The table below lists the volume per atom and longitudinal speed of sound of 6 crystals of three elements. All values were calculated with MACE-MPA-0 in MACE.

| crystal | volume per atom (Å³) | longitudinal speed of sound (km/s) |
|---|---|---|
| Ni3Cu3Sn2 (Pm) | 13.576 | 4.6 |
| NbMoN2 (Pmma) | 10.504 | 8.3 |
| TiWO4 (P2_1/c) | 11.549 | 6.1 |
| ScInO3 (Cm) | 13.006 | 6.0 |
| Li2CS3 (P6_3/mcm) | 15.971 | 5.7 |
| MgZn4S5 (I-4) | 20.768 | 5.4 |

In most cases, a larger volume per atom goes together with a lower longitudinal speed of sound. A comparison of Li2CS3 with Ni3Cu3Sn2 runs against this tendency: Li2CS3 has a larger volume per atom (15.971 Å³ against 13.576 Å³), and yet its longitudinal speed of sound, 5.7 km/s, is higher than the 4.6 km/s of Ni3Cu3Sn2. At the two ends of the range in longitudinal speed of sound are NbMoN2, with 8.3 km/s, and Ni3Cu3Sn2, with 4.6 km/s.